For 14 arsenic-doped crystals that contain silicon, the change in volume per atom, distance to the site's neighbours and substitution energy were calculated with PBEsol using VASP 6.6.1. The results are tabulated below.

```
crystal,crystal structure,defect,change in volume (%),mean distance to neighbours (Å),substitution energy (eV)
TiSiC2,P3m1,"As-doped, −1.5% biaxial strain in the (0001) plane, cell of 32 atoms",2.4,2.315,2.1
Fe3Si,Fm-3m,"As-doped, cell of 32 atoms",0.6,2.409,1.1
La3Si2,P4/mbm,"As-doped, cell of 30 atoms",-0.1,2.667,-1.3
WSi2,I4/mmm,"As-doped, cell of 27 atoms",0.9,2.646,1.3
CoNi3Si8,Pmmm,"As-doped, cell of 24 atoms",2.0,2.380,1.0
Si3C,P3m1,"As-doped, cell of 36 atoms",0.4,2.043,0.8
Ti2Si3Ge,C222_1,"As-doped, cell of 24 atoms",-0.2,2.851,-0.3
RuSi,CsCl type,"As-doped, cell of 32 atoms",0.8,2.551,1.7
Be4NiSi,F-43m,"As-doped, cell of 48 atoms",1.3,2.563,1.2
SrAuSi3,I4mm,"As-doped, cell of 25 atoms",1.3,2.625,0.1
Si5Ge2,R3m,"As-doped, cell of 42 atoms",0.3,2.440,0.6
Pd2Si,antifluorite,"As-doped, cell of 24 atoms",1.2,2.505,1.1
Si2GeC,P-4m2,"As-doped, cell of 32 atoms",0.2,2.337,0.1
SiGe,zinc blende,"As-doped, cell of 32 atoms",-0.3,2.435,0.6
```

At the top of the range for substitution energy stood As-doped TiSiC2 with 2.1 eV, and at the bottom stood As-doped La3Si2 with −1.3 eV. In most cases, a crystal with a larger change in volume per atom also showed a higher substitution energy.

One case ran the other way: As-doped CoNi3Si8, with the larger change in volume per atom (2.0 % against 0.8 % for As-doped RuSi), had a substitution energy of 1.0 eV, lower than the 1.7 eV of As-doped RuSi. Another exception was found for As-doped SrAuSi3 and As-doped Fe3Si. As-doped SrAuSi3 showed a larger change in volume per atom than As-doped Fe3Si, 1.3 % against 0.6 %, while its substitution energy was lower, 0.1 eV against 1.1 eV.

The defects were neutral. Their energies were taken with atoms exchanged with the pure elements.